## Crystals that contain beryllium and their Poisson's ratio, band gap and shear modulus

Calculated values of Poisson's ratio, band gap and shear modulus are reported here for 7 crystals that contain beryllium. They were obtained with Quantum ESPRESSO at the PBE level.

| crystal | structure | Poisson's ratio | band gap (eV) | shear modulus (GPa) |
|---|---|---|---|---|
| BeAlNi2 | Heusler | 0.3599 | 0.00 | 52 |
| Be5Pd | F-43m | 0.1621 | 0.00 | 130 |
| BeCdSeS | P3m1 | 0.3220 | 1.01 | 23 |
| LiBeP | P4/nmm | 0.2227 | 1.16 | 43 |
| BePdF6 | R-3 | 0.2045 | 1.44 | 41 |
| BeCd2SeS2 | P3m1 | 0.3354 | 1.47 | 21 |
| BeO | wurtzite | 0.2070 | 7.47 | 154 |

The shear modulus and the band gap do not appear to be correlated in any obvious way for these crystals.